**Calculated volume per atom and bulk modulus, crystals of three elements**

For 18 crystals of three elements, the volume per atom and bulk modulus were calculated with PET-MAD-S 1.6 using UPET. The results are tabulated below.

```
crystal   structure  volume per atom (Å³)  bulk modulus (GPa)
Li3TlTe3      Pm-3m                  30.9                  27
Zn2AsI         P3m1                  27.6                  30
CaIF         P4/nmm                  24.2                  34
BaCd2Sb2      P-3m1                  32.7                  39
Mg10TlPb         C2                  23.2                  40
In4SeS3       Pm-3m                  23.2                  56
CsLuF4         R-3m                  17.7                  59
Al4SbAs3      P-43m                  24.5                  62
MgPb2S3       P-3m1                  23.6                  62
CaMgS2        Fd-3m                  20.3                  70
AlAuSn2       P-3m1                  23.1                  70
Si3Ge4Sn      P-43m                  23.1                  70
Zn2BeS3        Imm2                  17.7                  81
Ca4SO3        Pm-3m                  16.5                  89
HfWO5            Pc                  13.6                  96
GeSn2N4       I-42d                  13.6                 111
ZrNb3Si4         Pm                  15.8                 176
NbWC         P4/nmm                  13.1                 276
```

BaCd2Sb2 came out with the largest volume per atom (32.7 Å³), while NbWC had the smallest volume per atom (13.1 Å³). Crystals with a higher bulk modulus mostly had a smaller volume per atom. Against this tendency, the volume per atom of Al4SbAs3 (24.5 Å³) was larger than that of Mg10TlPb (23.2 Å³), even though Al4SbAs3 had the higher bulk modulus (62 GPa against 40 GPa). AlAuSn2 and CsLuF4 also went against the trend. AlAuSn2 had the higher bulk modulus of the two (70 GPa against 59 GPa), but its volume per atom was larger, at 23.1 Å³ against 17.7 Å³ for CsLuF4.